# Outward shift of the neighbours and defect formation energy for arsenic vacancies in crystals that contain arsenic

For 12 arsenic vacancies in crystals that contain arsenic, UPET calculations at the PET-OMat-S level give the outward shift of the neighbours and defect formation energy shown below.

| crystal | crystal structure | defect | mean outward shift of neighbours (Å) | defect formation energy (eV) |
|---|---|---|---|---|
| Ga2In4As3P3 | Cm | As vacancy (next to 3 Ga and 1 In), cell of 35 atoms | 0.009 | 2.44 |
| GaIn2As2P | Cm | As vacancy (next to 1 Ga and 3 In), cell of 35 atoms | −0.132 | 2.14 |
| BaZnAsF | P4/nmm | As vacancy, cell of 31 atoms | −0.178 | 2.24 |
| Ga3SbAs2 | P3m1 | As vacancy (site 1 of 4), cell of 47 atoms | −0.167 | 2.77 |
| In6As5P | P3m1 | As vacancy (site 2 of 5), cell of 35 atoms | −0.185 | 2.15 |
| In2BAs3 | P3m1 | As vacancy (next to 1 B), +3% biaxial strain in the (0001) plane, cell of 23 atoms | 0.532 | 1.87 |
| Ga3AlAs4 | Pmm2 | As vacancy (next to 4 Ga), cell of 31 atoms | −0.096 | 3.01 |
| Ga3Sb2As | P3m1 | As vacancy, cell of 23 atoms | −0.169 | 2.44 |
| InAs | Imm2 | As vacancy, +2.25% biaxial strain in the (110) plane, cell of 31 atoms | 0.014 | 2.09 |
| Al2GaAs3 | Imm2 | As vacancy (next to 2 Al and 2 Ga), cell of 29 atoms | −0.185 | 3.38 |
| BaTi2As2O | P4/mmm | As vacancy, cell of 23 atoms | 0.134 | 2.50 |
| B2SbAs | R3m | As vacancy, cell of 27 atoms | 0.196 | 5.43 |

For the 6 crystals that contain gallium, the mean outward shift of the neighbours comes to −0.123 Å. The remaining crystals give 0.086 Å. Here defect formation energy says little about outward shift of the neighbours. Each defect is neutral, and its energy refers to exchange of atoms with the pure elements.